VASP was used to calculate the minimum direct gap, electron affinity and energy above the bulk of 6 single layers with rVV10, and the results were entered in the table.

```json
[
  {"crystal": "InGeTe3", "minimum direct gap (eV)": 0.7, "electron affinity (eV)": 4.675, "energy above the bulk (J/m²)": 0.36},
  {"crystal": "Hf2TiSe4S2", "minimum direct gap (eV)": 0.2, "electron affinity (eV)": 5.461, "energy above the bulk (J/m²)": 0.39},
  {"crystal": "AsSe2", "minimum direct gap (eV)": 1.7, "electron affinity (eV)": 3.905, "energy above the bulk (J/m²)": 0.39},
  {"crystal": "SbSe2", "minimum direct gap (eV)": 1.3, "electron affinity (eV)": 4.232, "energy above the bulk (J/m²)": 0.46},
  {"crystal": "Sb2Se3", "minimum direct gap (eV)": 0.8, "electron affinity (eV)": 4.653, "energy above the bulk (J/m²)": 0.50},
  {"crystal": "BiSe2", "minimum direct gap (eV)": 1.1, "electron affinity (eV)": 4.432, "energy above the bulk (J/m²)": 0.51}
]
```

Ordered by minimum direct gap, the crystals fell in exactly the reverse sequence of their order by electron affinity. AsSe2 showed the largest minimum direct gap in the table (1.7 eV), while the smallest minimum direct gap, 0.2 eV, was found for Hf2TiSe4S2.